## Mean nearest-neighbour distance and density in crystals of space group Cm that contain copper

None of the numbers in this table were measured. They are the mean nearest-neighbour distance and density of 12 crystals of space group Cm that contain copper, computed with SevenNet-l3i5 in SevenNet. The mean atomic mass in the table is not a result of the calculations. It follows directly from the chemical formula.

| crystal | mean nearest-neighbour distance (Å) | density (g/cm³) | mean atomic mass (u) |
|---|---|---|---|
| CuAgSi4P6 | 2.260 | 3.5 | 39.1 |
| Al3Ga2CuO8 | 1.841 | 4.4 | 29.4 |
| CuAgGeS3 | 2.303 | 4.5 | 56.7 |
| Cu2SnS3 | 2.324 | 4.6 | 57.0 |
| Al3In2CuO8 | 1.901 | 5.2 | 35.9 |
| Cu2GeSe3 | 2.397 | 5.4 | 72.8 |
| CuAgGeSe3 | 2.448 | 5.4 | 80.2 |
| CuAgGeTe3 | 2.626 | 5.8 | 104.5 |
| MgCd2Cu2HgO6 | 2.068 | 6.4 | 56.1 |
| ZrCu | 2.661 | 7.3 | 77.4 |
| CoCu | 2.458 | 8.9 | 61.2 |
| CoNiCu2 | 2.475 | 9.0 | 61.2 |

The density ranges from 3.5 g/cm³ for CuAgSi4P6 up to 9.0 g/cm³ for CoNiCu2. The density and the mean nearest-neighbour distance are broadly linked, in that crystals with a higher density mostly show a larger mean nearest-neighbour distance. The tendency does not hold everywhere. Compared with Cu2SnS3, MgCd2Cu2HgO6 has a higher density (6.4 g/cm³ against 4.6 g/cm³) but a smaller mean nearest-neighbour distance (2.068 Å against 2.324 Å). On average, the density is 4.8 g/cm³ for the 4 crystals that contain silver and 6.4 g/cm³ for the remaining ones.